We calculate the layer spacing and minimum direct gap of 11 sheets that contain zinc with PBE+D3(BJ) in GPAW, and the following table reports the results.

| crystal | form | layer spacing (Å) | minimum direct gap (eV) |
|---|---|---|---|
| MgZnCl4 | 2 layers | 5.899 | 4.57 |
| ZnCdCl4 | 3 layers | 5.854 | 3.84 |
| ZnWO4 | 2 layers | 6.457 | 3.62 |
| MgZnBr4 | 2 layers | 6.274 | 3.55 |
| ZnSe | 2 layers | 5.340 | 2.03 |
| ZnAl2P2I2 | 2 layers | 6.028 | 1.44 |
| ZnGeBr6 | 2 layers | 6.187 | 1.41 |
| ZnPbTe2 | 2 layers | 8.400 | 1.22 |
| ZnPbSe2 | 2 layers | 7.942 | 1.13 |
| Zn2PI | 2 layers | 7.122 | 1.04 |
| Zn2PBr | turned 180°, Br over P | 7.228 | 0.16 |

The table shows a general tendency for the minimum direct gap to drop as the layer spacing grows. ZnWO4 and ZnAl2P2I2 depart from the trend. With a layer spacing of 6.457 Å, ZnWO4 exceeds ZnAl2P2I2 (6.028 Å), yet the minimum direct gap of ZnWO4, 3.62 eV, is larger than that of ZnAl2P2I2, 1.44 eV. MgZnCl4 and ZnSe form a further exception. MgZnCl4 has the larger layer spacing (5.899 Å against 5.340 Å), but its minimum direct gap of 4.57 eV is larger than the 2.03 eV of ZnSe.